**Minimum direct gaps of crystals of four elements from calculation**

Calculations with HSEsol in the unnamed code supply the minimum direct gaps of 7 crystals of four elements, and the table collects the results. Before these calculations, the crystal structures had been relaxed with a different method, namely r2SCAN. The mean atomic mass given in the table is not a result of the calculations but follows directly from the chemical formula.

```
crystal     structure  mean atomic mass (u)  minimum direct gap (eV)
ZrHfPb2O6       Fm-3m                  78.0                    3.394
Ti3SnPb2O9      P-3m1                  54.7                    2.421
Ba3SrNb2O9      P-3m1                  55.3                    4.452
LaMnBiO        P4/nmm                 104.7                    1.248
KSn2BiO6        Fm-3m                  58.1                    2.446
Zr3SnPb2O9      P-3m1                  63.4                    3.176
Hf3SnPb2O9      P-3m1                  80.8                    3.118
```

Of all the crystals in the table, Ba3SrNb2O9 has the largest minimum direct gap, at 4.452 eV, whereas LaMnBiO has the smallest minimum direct gap, at 1.248 eV. Knowing the minimum direct gap of a crystal in this table tells us little about its mean atomic mass, since the two are not related in any evident way.